**Calculated values of elastic constant C13, elastic constant C33 and formation energy for crystals that contain aluminium**

I ran PET-OMAD-S calculations in UPET 0.3.1 for 15 crystals that contain aluminium, and the table gives the elastic constant C13, elastic constant C33 and formation energy that came out of them. I should add that such calculations leave open whether each of these crystals can be made. Some of them exist only on paper.

```
crystal              C13 (GPa)  C33 (GPa)  formation energy (eV/atom)
Ti8VAlC3N3 (P3m1)        101.8      314.4                      -1.162
NbAlN (P4/nmm)            78.2      178.0                      -0.697
Zr3Hf3Al6C10 (P3m1)       97.4      350.4                      -0.613
AlCuRh2 (P4/mmm)         169.8      259.1                      -0.516
TiAl (P4/mmm)             83.8      167.8                      -0.407
Al7SbAs6 (I-4m2)          48.8       95.2                      -0.375
Al2Ga2SbP3 (P3m1)         33.5      153.4                      -0.322
NbAl6W (P4/mmm)           60.5      280.4                      -0.276
LiAlPI (R3m)               4.6       37.2                      -0.173
Al2In2Sb3P (P3m1)         26.6      105.8                      -0.120
AlGaInSb3 (P3m1)          26.0       93.7                      -0.087
AlCu2Ag2 (I4mm)          117.0      126.5                      -0.054
AlAg (P4/mmm)             79.8      136.8                      -0.033
Al3Cu (I4/mmm)            59.3      151.7                      -0.027
AlGa2Sb4As (P-4m2)        40.9       49.8                       0.043
```

Crystals with a higher elastic constant C33 mostly have a higher elastic constant C13 as well. The tendency does not hold for NbAl6W and AlCu2Ag2. The elastic constant C33 of NbAl6W is 280.4 GPa and that of AlCu2Ag2 is 126.5 GPa, but the elastic constant C13 of NbAl6W, 60.5 GPa, is lower than the 117.0 GPa of AlCu2Ag2. The tendency is likewise broken by Zr3Hf3Al6C10 and AlCuRh2: the elastic constant C33 is higher for Zr3Hf3Al6C10 (350.4 GPa) than for AlCuRh2 (259.1 GPa), but the elastic constant C13 is lower for Zr3Hf3Al6C10 (97.4 GPa) than for AlCuRh2 (169.8 GPa). The elastic constant C13 ranges from 4.6 GPa for LiAlPI to 169.8 GPa for AlCuRh2.